Crystals of space group P-3m1: volume per atom and density

The values in the table are not measured but calculated: volume per atom and density for 11 crystals of space group P-3m1, obtained with PBE in the unnamed plane-wave code. The mean atomic mass in the table is simply derived from the formula of each crystal.

```
crystal   mean atomic mass (u)  volume per atom (Å³)  density (g/cm³)
Be2H3O                       6                  10.2             1.00
Si5P2                       29                  22.3             2.16
Zr2C3                       44                  11.6             6.25
LiTaO2                      55                   9.8             9.29
Zn7O                        59                  14.2             6.92
SnH                         60                  27.6             3.60
HfGa2As2                    94                  22.0             7.05
Ba3Si2                      94                  38.6             4.03
La2HfO2                     98                  24.2             6.69
SiSbTe2                    101                  27.2             6.18
Bi6Te                      197                  35.1             9.33
```

In this set, no crystal has a volume per atom above that of Ba3Si2 (38.6 Å³), and none has one below that of LiTaO2 (9.8 Å³). As a rule, the volume per atom and the mean atomic mass rise together here, although the rule need not hold for every pair. A case that runs against it is Ba3Si2, whose volume per atom of 38.6 Å³ exceeds the 27.2 Å³ of SiSbTe2, while its mean atomic mass of 94 u is lower than the value for SiSbTe2, 101 u. If we separate the 4 crystals that contain oxygen from the rest, the mean volume per atom is 14.6 Å³ for the first group and 26.3 Å³ for the second.

Keep in mind that volumes from PBE tend to be slightly larger than measured ones, which makes the densities slightly too low.